Listed are 10 crystals that contain manganese with their longitudinal speed of sound and transverse speed of sound, all computed at the MACE-MPA-0 level in MACE.

```
crystal             longitudinal speed of sound (km/s)  transverse speed of sound (km/s)
MnFeCo2 (P4/mmm)                                   6.3                             3.404
MnFeNi5Pd (Immm)                                   6.0                             3.247
MnFeNi2 (C2/m)                                     5.6                             3.196
Mn2Fe3Co3 (Pmmm)                                   5.6                             3.082
MnRu2Sn (Heusler)                                  5.7                             3.059
Mn7Co (Cmmm)                                       4.8                             3.031
HfMnSi (Cmcm)                                      5.2                             3.003
MnPdSi (P-62m)                                     5.3                             2.760
MnPd3 (Cu3Au type)                                 4.6                             2.361
MnSb4 (C2/m)                                       3.1                             1.862
```

As a rule, the transverse speed of sound is higher where the longitudinal speed of sound is higher. MnPdSi is an exception: its longitudinal speed of sound is higher than that of Mn7Co (5.3 km/s against 4.8 km/s), yet its transverse speed of sound is lower (2.760 km/s against 3.031 km/s).